# Computed electron affinity, ionisation energy and minimum direct gap of selected sheets that contain selenium

Values of electron affinity, ionisation energy and minimum direct gap were computed with rev-vdW-DF2 in Quantum ESPRESSO for 10 sheets that contain selenium. They are listed below.

```
crystal,form,electron affinity (eV),ionisation energy (eV),minimum direct gap (eV)
PbSeO3,single layer,2.6,6.17,3.7
WSe2,"parallel, Se over a hollow",3.8,5.21,1.6
Ga2Se5,2 layers,4.2,5.46,1.4
Ga2SeS,2 layers,4.3,5.88,1.7
PtSe2,single layer,4.6,5.85,1.5
Ge2Bi2Se5,2 layers,5.0,5.48,0.4
PtSnSe4,3 layers,5.2,5.59,0.6
ZrHf3Se8,single layer,5.2,5.73,0.6
ZrSe2,single layer,5.3,5.75,1.1
GeSn2Se6,single layer,5.6,6.10,0.8
```

Crystals with a larger electron affinity mostly have a smaller minimum direct gap. This does not hold for ZrSe2 and Ge2Bi2Se5: ZrSe2 has the larger electron affinity of the two, 5.3 eV compared with 5.0 eV, while its minimum direct gap of 1.1 eV is larger than the 0.4 eV of Ge2Bi2Se5. The largest electron affinity in the table is that of GeSn2Se6, 5.6 eV, and the smallest is that of PbSeO3, 2.6 eV.